## Volume per atom and band gap of selected crystals that contain magnesium

Calculation setup: PBEsol, code SIESTA. The table gives volume per atom and band gap for 16 crystals that contain magnesium. Note on the mass column: it is determined by the formula and involves no calculation. Not all of these crystals are necessarily makeable. The calculations don't address that, and some exist only on paper.

| crystal | volume per atom (Å³) | band gap (eV) | mean atomic mass (u) |
|---|---|---|---|
| MgBe3O4 (P3m1) | 8.151 | 4.5 | 14 |
| ScAlMgO4 (Imma) | 10.816 | 4.1 | 23 |
| NaMgBO3 (C2/c) | 10.058 | 3.7 | 18 |
| Li2MgZrO4 (I-4m2) | 9.954 | 3.0 | 24 |
| Mg5Te2S3 (I-4m2) | 26.802 | 2.1 | 47 |
| MgZn3O4 (R-3m) | 9.542 | 1.8 | 36 |
| MgCd2SeS2 (P3m1) | 25.454 | 1.1 | 65 |
| MgZn2GeO4 (Ima2) | 13.508 | 1.0 | 36 |
| BaMg2Bi2 (P-3m1) | 33.654 | 0.6 | 121 |
| MgCd2O3 (Imm2) | 14.809 | 0.5 | 50 |
| Mg3Si2GeAs6 (P31m) | 24.897 | 0.0 | 54 |
| Li2MgPb (Heusler) | 19.409 | 0.0 | 61 |
| Mg3PtTe2Se2 (Pmmm) | 22.758 | 0.0 | 85 |
| Mg3Si2GeP6 (P31m) | 22.030 | 0.0 | 32 |
| MgMnO3 (cubic perovskite) | 9.943 | 0.0 | 25 |
| MgCd (CsCl type) | 20.404 | 0.0 | 68 |

Volume per atom ranges from 8.151 Å³ for MgBe3O4 to 33.654 Å³ for BaMg2Bi2. As a rule, volume per atom and mean atomic mass go up together here: a larger volume per atom mostly comes with a higher mean atomic mass. Mg5Te2S3 goes against this: its volume per atom is larger than that of MgCd (26.802 Å³ against 20.404 Å³), yet its mean atomic mass is lower (47 u against 68 u). Mean volume per atom: 10.848 Å³ for the 8 crystals that contain oxygen, 24.426 Å³ for the remaining ones.